The volume per atom and density of crystals of two elements

The values in the table were not taken from experiment but calculated with WC in SIESTA 5.4.2: they gave the volume per atom and density of 11 crystals of two elements. We obtained the mean atomic mass from the formula of each crystal, not from the calculations.

```
crystal,volume per atom (Å³),mean atomic mass (u),density (g/cm³)
MgH2 (Pbcn),9.898,9,1.472
B6P (R-3m),8.918,14,2.549
AgCl (rock salt),20.531,72,5.796
ZrN (NiAs type),11.915,53,7.333
AlRu (CsCl type),13.315,64,7.985
La4Pb3 (I-43d),33.601,168,8.311
NiCu (CsCl type),10.890,61,9.319
Au2S (Pn-3m),24.177,142,9.753
In3Au (Fm-3m),22.992,135,9.776
Cu5W (P6_322),12.148,84,11.427
HfRu (CsCl type),16.594,140,13.988
```

The table showed a tendency for the volume per atom to be larger in crystals whose mean atomic mass was higher. One exception was B6P. Its mean atomic mass of 14 u was higher than the 9 u of MgH2, but its volume per atom of 8.918 Å³ was smaller than the 9.898 Å³ of MgH2.